This memo reports the bulk modulus and mean nearest-neighbour distance of 11 crystals that contain lanthanum. All values were calculated with MACE-MPA-0 using MACE.

| crystal | bulk modulus (GPa) | mean nearest-neighbour distance (Å) |
|---|---|---|
| LaAl2SbO6 (P4/mmm) | 181 | 2.05 |
| La4AlGa3O12 (R-3) | 176 | 2.06 |
| LaYAu2O4 (P-3m1) | 105 | 2.12 |
| LaScO3 (C2/c) | 140 | 2.16 |
| La2YScO6 (P2_1/c) | 146 | 2.20 |
| La2InBiO6 (P-6m2) | 111 | 2.27 |
| NaLaO2 (I4_1/amd) | 86 | 2.44 |
| LaSc3B (Pm-3m) | 54 | 2.62 |
| La2AlPt4Si2Ge (P2_1/m) | 113 | 2.65 |
| RbLaMg4As4 (P2/m) | 48 | 2.78 |
| La2Al4Ag3Au3 (Amm2) | 88 | 2.79 |

In general, crystals with a higher bulk modulus have a smaller mean nearest-neighbour distance, although the relation is not strict. The tendency is not followed by La2YScO6 and LaYAu2O4. Here La2YScO6 has the higher bulk modulus, 146 GPa compared with 105 GPa, while its mean nearest-neighbour distance of 2.20 Å is larger than the value of 2.12 Å for LaYAu2O4. A second exception is given by La2AlPt4Si2Ge and NaLaO2. Of the two, the higher bulk modulus belongs to La2AlPt4Si2Ge (113 GPa, against 86 GPa for NaLaO2), while its mean nearest-neighbour distance of 2.65 Å is nonetheless larger than the 2.44 Å of NaLaO2. At 2.79 Å, the mean nearest-neighbour distance of La2Al4Ag3Au3 is the largest in this set. That of LaAl2SbO6, at 2.05 Å, is the smallest.